### Distance to the site's neighbours and change in volume per atom of point defects in crystals that contain palladium

For 7 point defects in crystals that contain palladium, the distance to the site's neighbours and change in volume per atom were calculated with HSE06 using the unnamed plane-wave code, and the results are given below.

| crystal | crystal structure | defect | mean distance to neighbours (Å) | change in volume (%) |
|---|---|---|---|---|
| BaLa2PdO5 | P4/mbm | In-doped, cell of 36 atoms | 2.04 | 2.284 |
| Pd3Se4 | I4_1/amd | Cl-doped, cell of 28 atoms | 2.60 | 0.162 |
| Pd | fcc | 3.7% Ta | 2.72 | 0.391 |
| V3Pd | Pm-3n | 16.7% Mo | 2.78 | 2.499 |
| TaPd3 | I4/mmm | Nb-doped, cell of 36 atoms | 2.78 | 0.018 |
| Mg4Pd3 | R-3 | Ag-doped, cell of 28 atoms | 3.00 | 1.109 |
| ScPd6Sb | P4/mmm | Ga-doped, cell of 32 atoms | 2.79 | -0.960 |

At the upper end of the range of distance to the site's neighbours lies Ag-doped Mg4Pd3 with 3.00 Å. At the lower end lies In-doped BaLa2PdO5 with 2.04 Å. When the crystals are ordered by distance to the site's neighbours, the values of the change in volume per atom show no clear trend. Although the distance to the site's neighbours is almost equal for V3Pd with 16.7% Mo and Ga-doped ScPd6Sb, at 2.78 Å and 2.79 Å, the change in volume per atom differs markedly: 2.499 % for V3Pd with 16.7% Mo against -0.960 % for Ga-doped ScPd6Sb.